**Results: estimated Vickers hardness, elastic constant C33, lattice thermal conductivity at 300 K and elastic constant C12 of crystals of space group R3m**

The table below lists the estimated Vickers hardness, elastic constant C33, lattice thermal conductivity at 300 K and elastic constant C12 of 9 crystals of space group R3m, as calculated with PET-OMat-S in UPET.

| crystal | estimated Vickers hardness (GPa) | C33 (GPa) | lattice thermal conductivity at 300 K (W/(m K)) | C12 (GPa) |
|---|---|---|---|---|
| In4SbAs2P | 3.4 | 86.4 | 7.46 | 29.3 |
| Ga4SbAs2P | 5.3 | 116.5 | 14.86 | 30.9 |
| Ga5SbAs3P | 5.6 | 122.7 | 14.58 | 32.3 |
| GaAlAs2 | 6.0 | 130.0 | 33.93 | 37.5 |
| Al4SbAs2P | 5.4 | 130.6 | 26.77 | 37.0 |
| Al7As6P | 6.2 | 139.8 | 47.65 | 42.2 |
| Al4As3P | 6.2 | 142.8 | 47.76 | 44.2 |
| B5SbAs3P | 16.6 | 303.7 | 192.80 | 51.5 |
| B7Sb2As2P3 | 16.5 | 309.0 | 128.16 | 55.7 |

The elastic constants C12 roughly follow the lattice thermal conductivities at 300 K, with the higher elastic constants C12 found mostly among the crystals of higher lattice thermal conductivity at 300 K. A counterexample is Ga4SbAs2P, whose lattice thermal conductivity at 300 K (14.86 W/(m K)) is higher than that of Ga5SbAs3P (14.58 W/(m K)) but whose elastic constant C12 (30.9 GPa) is lower than the value for Ga5SbAs3P (32.3 GPa). Separating the 3 crystals that contain gallium from the others gives mean lattice thermal conductivities at 300 K of 21.12 W/(m K) and 75.10 W/(m K), respectively. Calculations of this kind do not show whether all of these crystals can be made, and some of them exist only on paper.